Table of formation energy, volume per atom and density for crystals of space group P-6m2

The table lists the formation energy, volume per atom and density of 10 crystals of space group P-6m2, calculated with PBEsol in VASP 6.6.1. Mean atomic masses come from the formulas, not from the calculations.

| crystal | formation energy (eV/atom) | volume per atom (Å³) | mean atomic mass (u) | density (g/cm³) |
|---|---|---|---|---|
| Y2Nb2SeSN4 | −1.4540 | 14.9 | 53 | 5.9 |
| Zn3AlAs2P | −0.0151 | 19.3 | 58 | 5.0 |
| Ga2CO | −0.4056 | 11.6 | 42 | 6.0 |
| Mn3Fe3Si2 | −0.2968 | 10.7 | 49 | 7.5 |
| ScVAlC | −0.4980 | 13.9 | 34 | 4.0 |
| In2CO | −0.1035 | 15.3 | 64 | 7.0 |
| Li2TaNbP2I2 | −0.4790 | 19.6 | 75 | 6.4 |
| Sn2SbI | −0.2205 | 32.7 | 122 | 6.2 |
| MgRh6P4 | −0.8116 | 13.5 | 70 | 8.5 |
| Al2CO | −1.2470 | 10.5 | 20 | 3.2 |

Of all entries, Sn2SbI has the largest volume per atom (32.7 Å³) and Al2CO the smallest volume per atom (10.5 Å³). In most cases, a crystal with a larger volume per atom also has a higher mean atomic mass.

Y2Nb2SeSN4 and MgRh6P4 are an exception. With 14.9 Å³ against 13.5 Å³, Y2Nb2SeSN4 has the larger volume per atom, yet its mean atomic mass of 53 u is lower than the 70 u of MgRh6P4. With one element replaced by the next in its group, the volume per atom goes up each time: Al2CO 10.5 Å³, Ga2CO 11.6 Å³, In2CO 15.3 Å³.